Consider the 9 crystals that contain nitrogen in the table below, whose formation energy and mean nearest-neighbour distance have been obtained from rSCAN calculations run in VASP 6.6.1.

```json
[
  {"crystal": "GaN (wurtzite)", "formation energy (eV/atom)": -0.6914, "mean nearest-neighbour distance (Å)": 1.9466},
  {"crystal": "VN (WC type)", "formation energy (eV/atom)": -1.3897, "mean nearest-neighbour distance (Å)": 2.0547},
  {"crystal": "InN (NiAs type)", "formation energy (eV/atom)": 0.2360, "mean nearest-neighbour distance (Å)": 2.3512},
  {"crystal": "Sn3N4 (P6_3/m)", "formation energy (eV/atom)": 0.1669, "mean nearest-neighbour distance (Å)": 2.0298},
  {"crystal": "AlAsPN (Pmm2)", "formation energy (eV/atom)": -0.1691, "mean nearest-neighbour distance (Å)": 2.0807},
  {"crystal": "Hf3Ge3N8 (R-3m)", "formation energy (eV/atom)": -0.9009, "mean nearest-neighbour distance (Å)": 1.9769},
  {"crystal": "ScN (P6_3/mmc)", "formation energy (eV/atom)": -2.1040, "mean nearest-neighbour distance (Å)": 2.1455},
  {"crystal": "Zr3N (R-3c)", "formation energy (eV/atom)": -1.0627, "mean nearest-neighbour distance (Å)": 2.2626},
  {"crystal": "HfWN2 (P-6m2)", "formation energy (eV/atom)": -0.9762, "mean nearest-neighbour distance (Å)": 2.1836}
]
```

The mean nearest-neighbour distance is largest for InN, at 2.3512 Å, and smallest for GaN, at 1.9466 Å. If we compare the mean nearest-neighbour distance with the formation energy, no clear pattern emerges from these crystals.